For 14 crystals that contain nickel, the Fermi velocity and density of states near the Fermi level were calculated with LDA, using VASP. The results are collected in the table that follows. Before these calculations, the structures were relaxed with a different method, PBEsol. The mean atomic mass is included for reference. It depends only on the formula and not on any calculation.

```
crystal   structure  mean atomic mass (u)  mean Fermi velocity (×10⁵ m/s)  DOS within 0.2 eV of the Fermi level (states/eV per atom)
Ni2Cu        I4/mmm                  60.3                           1.851                                                      1.859
MnFeCoNi       P2/m                  57.1                           2.175                                                      1.516
Mn2CoNi      P4/mmm                  56.9                           2.360                                                      1.109
CoNi3        I4/mmm                  58.8                           2.506                                                      1.308
VNi3         I4/mmm                  56.8                           2.737                                                      0.667
MnFeNi         P3m1                  56.5                           2.751                                                      1.332
FeCoNiPd       P2/m                  70.0                           3.060                                                      0.986
MnGaNi2      I4/mmm                  60.5                           3.189                                                      0.630
NiRu3          Immm                  90.5                           3.463                                                      1.117
NiPtRu2          Cm                 114.0                           3.493                                                      1.134
TiAlNiRu       P4mm                  58.7                           3.585                                                      0.386
CoNiSbAs       P3m1                  78.6                           4.680                                                      0.621
Ni2BiAs       P-6m2                 100.3                           5.642                                                      0.607
Al2NiCu      P4/mmm                  44.1                           9.447                                                      0.220
```

A higher Fermi velocity usually goes along with a lower density of states near the Fermi level, although the pattern is not strict. One departure from the rule concerns NiPtRu2 and VNi3. Although NiPtRu2 has the higher Fermi velocity (3.493 ×10⁵ m/s, compared with 2.737 ×10⁵ m/s), its density of states near the Fermi level of 1.134 states/eV per atom is higher than the 0.667 states/eV per atom of VNi3. One more counterexample is found in MnFeNi and Mn2CoNi. Even though MnFeNi has the higher Fermi velocity of the two (2.751 ×10⁵ m/s versus 2.360 ×10⁵ m/s), the density of states near the Fermi level of MnFeNi is higher, at 1.332 states/eV per atom compared with 1.109 states/eV per atom.